Calculated mean nearest-neighbour distance, density and density of states near the Fermi level for crystals that contain niobium

Calculations with PBE, run in VASP, gave the mean nearest-neighbour distance, density and density of states near the Fermi level of 15 crystals that contain niobium, which are listed in the table. The mean atomic mass was taken from the chemical formula and was not calculated.

| crystal | mean nearest-neighbour distance (Å) | mean atomic mass (u) | density (g/cm³) | DOS within 0.2 eV of the Fermi level (states/eV per atom) |
|---|---|---|---|---|
| Nb6AuPt (Pm-3) | 2.6476 | 118.69 | 11.168 | 1.225 |
| Ti2NbVSi4 (Pmm2) | 2.5686 | 43.99 | 4.995 | 0.625 |
| HfNbW2C4 (Pmm2) | 2.2042 | 85.89 | 12.521 | 0.623 |
| NbMo2N3 (Immm) | 2.1588 | 54.47 | 8.711 | 0.615 |
| NbAl3C4 (Cmmm) | 2.1541 | 27.74 | 4.517 | 0.523 |
| Ta2NbVSi4 (Pmmm) | 2.5543 | 77.26 | 8.435 | 0.516 |
| ZrNbGe2 (Immm) | 2.7019 | 82.35 | 7.519 | 0.458 |
| TaNbVSi6 (P2) | 2.5339 | 54.81 | 6.447 | 0.426 |
| NbC (P3m1) | 2.1010 | 52.46 | 6.378 | 0.424 |
| Zr3NbN4 (Pm-3m) | 2.2759 | 52.83 | 7.441 | 0.416 |
| NbBiSe4 (Cm) | 2.6360 | 102.96 | 6.041 | 0.315 |
| HfNb2CN2 (I4mm) | 2.2015 | 67.39 | 9.870 | 0.304 |
| Nb3B2 (P4/mbm) | 2.2311 | 60.07 | 7.840 | 0.292 |
| KLaNb2O6 (P4/mmm) | 2.1822 | 45.98 | 5.730 | 0.291 |
| SrTiNbSnO6 (F-43m) | 2.1628 | 44.31 | 5.725 | 0.268 |

A higher mean atomic mass tended to go with a higher density in this set. The tendency did not hold for NbBiSe4 and NbMo2N3. Although the mean atomic mass of NbBiSe4 was higher (102.96 u, compared with 54.47 u), its density came out lower (6.041 g/cm³, compared with 8.711 g/cm³). The volume per atom explained the result: 28.30 Å³ for NbBiSe4 against 10.38 Å³ for NbMo2N3. This difference more than made up for the heavier atoms of NbBiSe4, so NbBiSe4 was the less dense crystal. HfNbW2C4 gave the highest density of all the crystals listed (12.521 g/cm³), and NbAl3C4 gave the lowest density (4.517 g/cm³).